Mean nearest-neighbour distances of crystals that contain hafnium

Calculations with PW91, run in VASP 6.6.1, provide the mean nearest-neighbour distances of the 7 crystals that contain hafnium in the table below. The formula alone fixes the mean atomic mass, so this column does not depend on the calculations. The results do not tell us whether each of these crystals can be made. Some are known only on paper.

```json
[
  {"crystal": "Ba3ZrHf2O9 (P-3m1)", "mean atomic mass (u)": 67, "mean nearest-neighbour distance (Å)": 2.276},
  {"crystal": "HfZn2 (cubic Laves)", "mean atomic mass (u)": 103, "mean nearest-neighbour distance (Å)": 2.747},
  {"crystal": "BaCaHf2O6 (P4/mmm)", "mean atomic mass (u)": 63, "mean nearest-neighbour distance (Å)": 2.230},
  {"crystal": "HfTiRuN3 (P3m1)", "mean atomic mass (u)": 62, "mean nearest-neighbour distance (Å)": 2.163},
  {"crystal": "ZrHf3N4 (Pm-3m)", "mean atomic mass (u)": 85, "mean nearest-neighbour distance (Å)": 2.277},
  {"crystal": "HfTaWC (P-6m2)", "mean atomic mass (u)": 139, "mean nearest-neighbour distance (Å)": 2.387},
  {"crystal": "HfMo2 (cubic Laves)", "mean atomic mass (u)": 123, "mean nearest-neighbour distance (Å)": 2.833}
]
```

- The smallest mean nearest-neighbour distance belongs to HfTiRuN3 (2.163 Å), the largest mean nearest-neighbour distance to HfMo2 (2.833 Å).
- Crystals with a higher mean atomic mass mostly have a larger mean nearest-neighbour distance as well.
- Compare HfTaWC with HfZn2: the mean atomic mass is 139 u for HfTaWC and 103 u for HfZn2, while the mean nearest-neighbour distance is 2.387 Å and 2.747 Å. So the crystal with the higher mean atomic mass here has the smaller mean nearest-neighbour distance.